### Calculated distance to the site's neighbours and change in volume per atom of point defects in crystals that contain copper

Below are calculated values of the distance to the site's neighbours and change in volume per atom for 13 point defects in crystals that contain copper. The method is MACE-MPA-0, and the program is MACE.

| crystal | crystal structure | defect | mean distance to neighbours (Å) | change in volume (%) |
|---|---|---|---|---|
| Cu2ZnSnS4 | I-42m | Mn-doped, cell of 32 atoms | 2.3102 | −1.9 |
| InCu7O4 | C2/m | 8.33% N | 1.8248 | −1.7 |
| CdCu2SiS4 | Pmn2_1 | Ga-doped, cell of 32 atoms | 2.4048 | −1.7 |
| Cu2ZnSnSe4 | I-42m | Li-doped, cell of 32 atoms | 2.4950 | −1.6 |
| MgCu2SiSe4 | Pmn2_1 | S-doped, cell of 32 atoms | 2.3214 | −1.0 |
| In4CuAg3Te8 | P-4 | Cd-doped, cell of 32 atoms | 2.8654 | −0.1 |
| NaCuSe | P4/nmm | Co-doped, cell of 24 atoms | 2.5317 | 0.0 |
| Al7Cu2Ru5 | P4/mmm | 14.3% Ge | 2.7668 | 0.3 |
| Cu | hcp | 6.25% Zn, −1.2% biaxial strain in the (0001) plane | 2.5548 | 0.4 |
| In2CuAgTe4 | I-4 | Pb-doped, cell of 32 atoms | 3.0636 | 1.4 |
| Al5Cu | P-3m1 | Au-doped, cell of 24 atoms | 2.7707 | 1.5 |
| AlCuRu | half-Heusler | Cd-doped, cell of 24 atoms | 2.5181 | 1.8 |
| Mg2InCuS4 | I-42m | Ag-doped, cell of 32 atoms | 2.5521 | 1.8 |

The distance to the site's neighbours and the change in volume per atom tend to rise together. Where the distance to the site's neighbours is larger, the change in volume per atom is mostly larger too. Compare Cd-doped In4CuAg3Te8 with Cd-doped AlCuRu. The distance to the site's neighbours is larger for Cd-doped In4CuAg3Te8 (2.8654 Å) than for Cd-doped AlCuRu (2.5181 Å). Still, the change in volume per atom of Cd-doped In4CuAg3Te8 is smaller, at −0.1 % against 1.8 %.